Using PET-OMAD-S in UPET 0.3.1, we calculated the lattice parameter a, minimum optical phonon frequency and maximum zone-centre phonon frequency without LO shift of 11 crystals of space group R3 that contain selenium, and the results are listed below.

| crystal | a (Å) | min. optical phonon at Γ (cm⁻¹) | max. phonon at Γ, no LO shift (cm⁻¹) |
|---|---|---|---|
| Cd6TeSe5 | 7.529 | 31 | 188.1 |
| Zn6TeSe5 | 6.975 | 48 | 221.8 |
| Mg2HfGeSe6 | 6.661 | 62 | 241.4 |
| Mg2GeSnSe6 | 6.675 | 62 | 257.3 |
| Mg2TiGeSe6 | 6.568 | 66 | 266.2 |
| Ta3MoSe6 | 5.869 | 89 | 281.9 |
| Sn3TeSe3S2 | 6.598 | 59 | 284.9 |
| Mg6TeSe5 | 7.405 | 45 | 294.1 |
| Zr3TeSe3S2 | 6.443 | 69 | 300.4 |
| Li2TaVSe6 | 6.424 | 46 | 334.4 |
| Mg2SiGeSe6 | 6.450 | 92 | 342.4 |

At the top end of the lattice parameter a range sits Cd6TeSe5 with 7.529 Å, and at the bottom end sits Ta3MoSe6 with 5.869 Å. There is a general tendency for the lattice parameter a to be smaller in crystals whose minimum optical phonon frequency is higher.

Exceptions exist. Take Mg2HfGeSe6: its minimum optical phonon frequency, 62 cm⁻¹, is higher than that of Li2TaVSe6, 46 cm⁻¹. Yet its lattice parameter a, 6.661 Å, is larger than that of Li2TaVSe6, 6.424 Å. On average, the lattice parameter a is 6.990 Å for the 5 crystals that contain tellurium, and 6.441 Å for the others.